**Calculated Fermi velocity and maximum atomic spin moment for crystals that contain oxygen**

We calculated the Fermi velocity and maximum atomic spin moment of 7 crystals that contain oxygen with PBEsol, using PySCF 2.15.1. The results are summarized in the table.

| crystal | structure | mean Fermi velocity (×10⁵ m/s) | max. spin moment of an atom (μB) |
|---|---|---|---|
| PrO | rock salt | 0.7 | 2.72 |
| FeO | rock salt | 3.3 | 3.72 |
| CoNiO2 | P4/mmm | 1.6 | 2.41 |
| EuO | rock salt | 1.3 | 7.11 |
| MnO | rock salt | 4.1 | 4.55 |
| MnNiO2 | P4/mmm | 3.2 | 4.34 |
| GdO | zinc blende | 2.5 | 7.95 |

The Fermi velocity is highest for MnO and lowest for PrO, with values of 4.1 ×10⁵ m/s and 0.7 ×10⁵ m/s. Knowing the maximum atomic spin moment of a crystal here says little about its Fermi velocity.